The density and mean nearest-neighbour distance given below for 14 crystals of three elements were obtained from LDA calculations performed with SIESTA 5.4.2. The mean atomic mass listed in the table is not a calculated quantity but follows directly from the chemical formula.

```json
[
  {"crystal": "SnBi2Te4 (R-3m)", "density (g/cm³)": 7.6, "mean nearest-neighbour distance (Å)": 3.0897, "mean atomic mass (u)": 150},
  {"crystal": "Cd3Hg2Te5 (I-4m2)", "density (g/cm³)": 6.8, "mean nearest-neighbour distance (Å)": 2.7877, "mean atomic mass (u)": 138},
  {"crystal": "Hg3SeS2 (P3m1)", "density (g/cm³)": 7.9, "mean nearest-neighbour distance (Å)": 2.5394, "mean atomic mass (u)": 124},
  {"crystal": "Si3Ge3Sb8 (Pm)", "density (g/cm³)": 4.8, "mean nearest-neighbour distance (Å)": 2.6556, "mean atomic mass (u)": 91},
  {"crystal": "GaInSe2 (P-6m2)", "density (g/cm³)": 5.6, "mean nearest-neighbour distance (Å)": 2.5330, "mean atomic mass (u)": 86},
  {"crystal": "Zr2Hf3N5 (I4/mmm)", "density (g/cm³)": 11.5, "mean nearest-neighbour distance (Å)": 2.2287, "mean atomic mass (u)": 79},
  {"crystal": "Zr4Se5S3 (P3m1)", "density (g/cm³)": 5.3, "mean nearest-neighbour distance (Å)": 2.6285, "mean atomic mass (u)": 71},
  {"crystal": "Al3RhRu2 (P-3m1)", "density (g/cm³)": 8.3, "mean nearest-neighbour distance (Å)": 2.5564, "mean atomic mass (u)": 64},
  {"crystal": "MgSn3O4 (P4mm)", "density (g/cm³)": 5.6, "mean nearest-neighbour distance (Å)": 2.0805, "mean atomic mass (u)": 56},
  {"crystal": "RbAgF3 (cubic perovskite)", "density (g/cm³)": 5.3, "mean nearest-neighbour distance (Å)": 2.3123, "mean atomic mass (u)": 50},
  {"crystal": "Ca2In2O5 (C2/c)", "density (g/cm³)": 5.4, "mean nearest-neighbour distance (Å)": 2.1344, "mean atomic mass (u)": 43},
  {"crystal": "AlAgO2 (R-3m)", "density (g/cm³)": 6.5, "mean nearest-neighbour distance (Å)": 1.9462, "mean atomic mass (u)": 42},
  {"crystal": "Sc2InN3 (C2/c)", "density (g/cm³)": 6.0, "mean nearest-neighbour distance (Å)": 2.2027, "mean atomic mass (u)": 41},
  {"crystal": "LiRhO2 (R-3m)", "density (g/cm³)": 6.5, "mean nearest-neighbour distance (Å)": 2.0608, "mean atomic mass (u)": 35}
]
```

Crystals with a larger mean nearest-neighbour distance generally also have a higher mean atomic mass, although the trend is not without exceptions. A comparison of Zr4Se5S3 and Hg3SeS2 runs against this tendency. Zr4Se5S3 has the larger mean nearest-neighbour distance of the two (2.6285 Å against 2.5394 Å), while its mean atomic mass (71 u) is lower than that of Hg3SeS2 (124 u). A comparison of Al3RhRu2 with GaInSe2 gives a further counter-example. Despite its larger mean nearest-neighbour distance (2.5564 Å, against 2.5330 Å for GaInSe2), Al3RhRu2 shows a mean atomic mass of 64 u, which is lower than the value of 86 u obtained for GaInSe2. A similar mean nearest-neighbour distance does not imply a similar mean atomic mass: Hg3SeS2 and Al3RhRu2 have a mean nearest-neighbour distance of 2.5394 Å and 2.5564 Å respectively, whereas their mean atomic masses are 124 u and 64 u.